This table gathers calculated elastic constant C12 and Debye temperature for 12 crystals of space group R-3 that contain oxygen. The calculations were done in UPET 0.3.1 with PET-OMat-S.

\begin{tabular}{lrr}
\hline
crystal & C12 (GPa) & elastic Debye temperature (K) \\
\hline
HfNiO3 & 154 & 445.57 \\
HfZnO3 & 153 & 279.97 \\
HfPdO3 & 152 & 332.82 \\
MgSiO3 & 137 & 898.15 \\
MgGeO3 & 125 & 667.68 \\
La2ScFeO6 & 113 & 427.64 \\
MgSnO3 & 113 & 536.50 \\
MnFeC2O6 & 78 & 545.84 \\
LaPb2BiO6 & 69 & 261.45 \\
W3MoO12 & 52 & 608.70 \\
Ba2NiB6O12 & 41 & 432.78 \\
CdCo2Sb2P6O24 & 18 & 475.16 \\
\hline
\end{tabular}

For these crystals, the Debye temperature and the elastic constant C12 seem to vary independently of each other. Replacing one element by heavier members of its group, MgSiO3 137 GPa, MgGeO3 125 GPa, MgSnO3 113 GPa, lowers the elastic constant C12 each time. Compare La2ScFeO6 and Ba2NiB6O12. Their Debye temperatures are close, at 427.64 K and 432.78 K, while the elastic constant C12 is 113 GPa for La2ScFeO6 and 41 GPa for Ba2NiB6O12.